### Calculated band gaps of crystals of space group Pmm2

The table below lists the band gaps of 9 crystals of space group Pmm2, calculated with HSE06 in VASP 6.6.1. The atomic positions and cell parameters were fixed at the result of a preceding relaxation with r2SCAN+rVV10. Unlike the other columns, the mean atomic mass is derived from the formula alone and was not calculated.

```
crystal    mean atomic mass (u)  band gap (eV)
Sr2TaBiO6                 66.12            2.7
SiGe4C3                   44.33            0.7
GaBN2                     27.14            3.7
InBPN                     42.65            0.0
Cr2SI2O                   67.64            1.5
ScBN2                     20.95            1.2
TaPb2BiO6                 90.03            2.2
Ga2TeI2O                  89.47            0.0
TaSn2BiO6                 72.33            2.4
```

For the 3 crystals that contain bismuth, the band gap averages 2.4 eV. The corresponding figure for the other crystals is 1.2 eV. No clear relation between the band gap and the mean atomic mass can be seen in this table.